The table lists the densities of states near the Fermi level of 13 crystals that contain nitrogen, calculated with PBE in ABINIT 10.8.3. The crystal structures were relaxed beforehand with r2SCAN. Unlike the other columns, the mean atomic mass follows directly from the formula.

<table>
<tr><th>crystal</th><th>structure</th><th>DOS within 0.2 eV of the Fermi level (states/eV per atom)</th><th>mean atomic mass (u)</th></tr>
<tr><td>WN</td><td>zinc blende</td><td>0.924</td><td>98.9</td></tr>
<tr><td>RuMo3N4</td><td>P-6m2</td><td>0.530</td><td>55.6</td></tr>
<tr><td>Nb2VCN2</td><td>P-6m2</td><td>0.428</td><td>46.1</td></tr>
<tr><td>Zr2Ti2NbN5</td><td>Immm</td><td>0.418</td><td>44.1</td></tr>
<tr><td>ZrHfTi2N4</td><td>P4/mmm</td><td>0.413</td><td>52.7</td></tr>
<tr><td>TaNb2CN2</td><td>P-6m2</td><td>0.410</td><td>67.8</td></tr>
<tr><td>ZrTi2NbN4</td><td>P4/mmm</td><td>0.408</td><td>42.0</td></tr>
<tr><td>HfNbCN</td><td>R3m</td><td>0.338</td><td>74.4</td></tr>
<tr><td>TaMo3N4</td><td>P-6m2</td><td>0.338</td><td>65.6</td></tr>
<tr><td>Nb2MoCN2</td><td>P-6m2</td><td>0.317</td><td>53.6</td></tr>
<tr><td>NbN</td><td>WC type</td><td>0.114</td><td>53.5</td></tr>
<tr><td>ZrAlCN</td><td>R3m</td><td>0.045</td><td>36.1</td></tr>
<tr><td>HfAlCN</td><td>R3m</td><td>0.035</td><td>57.9</td></tr>
</table>

WN has the highest density of states near the Fermi level in the table (0.924 states/eV per atom), and HfAlCN has the lowest density of states near the Fermi level (0.035 states/eV per atom). Across these crystals, the density of states near the Fermi level does not follow the mean atomic mass in any clear way.

Caveat: makeability is not tested here, and some of these crystals exist only on paper.